**Calculated mean nearest-neighbour distance and band gap of films that contain phosphorus**

Here 9 films that contain phosphorus are set out with their mean nearest-neighbour distance and band gap. None of these figures is measured: each was computed with PBE in VASP.

```
crystal           crystal structure                     film  mean nearest-neighbour distance (Å)  band gap (eV)
AlBPN(11-20)                   P3m1                    9.5 Å                                 1.72          1.596
Ga2SbP(100)                  Pmn2_1                    8.3 Å                                 2.43          1.255
InP(10-10)                 wurtzite                   10.9 Å                                 2.54          0.971
MgSnP2(110)                   I-42d                    6.3 Å                                 2.50          0.663
Li5Zn7Ag2P7(110)                  –  14 Å, Ag at the surface                                 2.47          0.572
B3AsP2(110)                       –  10 Å, As at the surface                                 1.94          0.520
SrCa2BiP(110)                P4/mmm                   12.3 Å                                 2.93          0.190
RuMoP(10-10)                  P-62m                   10.5 Å                                 2.35          0.000
AlB2SbP2(11-20)                P3m1                    5.4 Å                                 2.03          0.000
```

Ga2SbP(100) and Li5Zn7Ag2P7(110) have almost the same mean nearest-neighbour distance, 2.43 Å and 2.47 Å, but clearly different band gaps: 1.255 eV and 0.572 eV. Knowing the mean nearest-neighbour distance of a crystal in this table tells us little about its band gap.